### Calculated volume per atom and formation energy of crystals that contain platinum

The following table summarises volume per atom and formation energy for 16 crystals that contain platinum. The values were computed in CP2K 2026.2 at the PBEsol level. Mean atomic masses were determined from the formulae and are not outputs of the calculations.

```
crystal	structure	volume per atom (Å³)	formation energy (eV/atom)	mean atomic mass (u)
CoPtRuSi6	Imm2	14.477	-0.46	58
Co3PtSi4	R3	11.529	-0.54	61
Pd3PtSi4	R3	14.335	-0.44	78
PdPtSi2	Pmc2_1	14.849	-0.67	89
Al3GaPt2	Pn-3m	17.258	-0.81	90
Al3Pt2	P-3m1	15.997	-1.00	94
Li6Zn2Pt6GeSn	Fmm2	14.497	-0.42	96
PtRuSiGe	Pmn2_1	14.860	-0.53	99
ZrPtGe2	P4/nmm	17.286	-0.69	108
Cu3Pt2	P-3m1	15.009	0.18	116
Pt2SiGe	P2_1/m	15.778	-0.60	123
Ag3Au2Pt	C2	16.447	-0.02	152
LuPtSb	half-Heusler	22.739	-1.15	164
Pt4GePb	P-6m2	16.899	0.08	177
LaPt5	P6/mmm	18.407	-0.70	186
TaPt	P4/nmm	16.467	-0.65	188
```

Values of the volume per atom range from 11.529 Å³ for Co3PtSi4 to 22.739 Å³ for LuPtSb. A higher mean atomic mass mostly goes with a larger volume per atom. An exception is seen for Cu3Pt2 and Al3GaPt2: Cu3Pt2 has the higher mean atomic mass of the two (116 u against 90 u), yet its volume per atom is smaller (15.009 Å³ against 17.258 Å³).